Using PBEsol as implemented in the unnamed code, the transverse speed of sound, shear modulus, minimum optical phonon frequency and Drude plasma energy were calculated for 9 crystals that contain nitrogen. The results are shown below.

```
crystal   structure  transverse speed of sound (km/s)  shear modulus (GPa)  min. optical phonon at Γ (cm⁻¹)  Drude plasma energy (eV)
V3CN2          Amm2                             5.238                  159                            197.6                     3.343
Mg2Ni3N        R-3m                             3.116                   56                           −317.6                     4.197
NbVCN          Pmm2                             5.003                  179                            219.8                     4.247
HfTi2C2N       I4mm                             4.937                  200                            181.9                     5.032
TiTa3N2        P3m1                             3.066                  125                             72.5                     5.213
ZrHfAlN3       I4mm                             4.666                  190                             96.3                     5.510
Zr2VN3       I4/mmm                             4.518                  142                            153.8                     5.991
TaW2N3        P-62m                             3.553                  202                            115.5                     6.382
ZrNb2CN2       P3m1                             4.644                  170                            132.0                     7.312
```

As a rule, the minimum optical phonon frequency and the transverse speed of sound rise together here, although the rule need not hold for every pair. Check Zr2VN3 and ZrHfAlN3 for yourself. Zr2VN3 has the higher minimum optical phonon frequency (153.8 cm⁻¹, against 96.3 cm⁻¹ for ZrHfAlN3), yet its transverse speed of sound (4.518 km/s) is lower than that of ZrHfAlN3 (4.666 km/s). The highest minimum optical phonon frequency in the table is that of NbVCN, at 219.8 cm⁻¹. At the other end stands Mg2Ni3N, with −317.6 cm⁻¹. When you meet a negative number among the phonon frequencies in the table, read it as an imaginary frequency. The structure in this form is then not stable. The calculations say nothing about whether each of these crystals can be made. Some of them exist only on paper so far.